# Films that contain silicon: mean nearest-neighbour distance, density of states near the Fermi level and work function

The table lists the mean nearest-neighbour distance, density of states near the Fermi level and work function of 11 films that contain silicon. The values were calculated with PBEsol in VASP.

| crystal | crystal structure | film | mean nearest-neighbour distance (Å) | DOS within 0.2 eV of the Fermi level (states/eV per atom) | work function (eV) |
|---|---|---|---|---|---|
| ZrSi2(110) | Cmcm | 10.7 Å | 2.521 | 0.4 | 3.167 |
| Ni2PdRuSi4(010) | – | 12 Å, Ru at the surface | 2.296 | 0.4 | 4.341 |
| CoNi2PtSi4(001) | P2_1/m | 7.7 Å | 2.302 | 0.5 | 5.148 |
| CoNiSi2(010) | Pmc2_1 | 11.5 Å | 2.235 | 0.5 | 4.247 |
| TiSi2(001) | – | 11 Å, Ti at the surface | 2.515 | 0.6 | 3.787 |
| Ti4CuSi3(100) | – | 13 Å, Cu at the surface | 2.432 | 0.7 | 3.117 |
| TiIrSi2(010) | Pmc2_1 | 9.3 Å | 2.387 | 0.7 | 4.808 |
| LaSi(010) | Pnma | 7.9 Å | 2.743 | 0.8 | 2.945 |
| FeMoSi2(001) | P2_1 | 9.4 Å | 2.354 | 0.9 | 3.926 |
| HfCoNiSi2(100) | P4/nmm | 5.5 Å | 2.303 | 1.0 | 4.661 |
| Fe2Co5Ni2Si(110) | P4/mmm | 3.5 Å | 2.288 | 1.2 | 4.823 |

The table shows a tendency. The larger the work function, the smaller the mean nearest-neighbour distance, in most cases. Compare CoNi2PtSi4(001) and CoNiSi2(010). The work function is 5.148 eV for CoNi2PtSi4(001) and 4.247 eV for CoNiSi2(010). The mean nearest-neighbour distance is 2.302 Å for CoNi2PtSi4(001) and 2.235 Å for CoNiSi2(010). So CoNi2PtSi4(001) has the larger work function but the larger mean nearest-neighbour distance. Of the crystals in the table, LaSi(010) has the largest mean nearest-neighbour distance, at 2.743 Å. CoNiSi2(010) has the smallest, at 2.235 Å.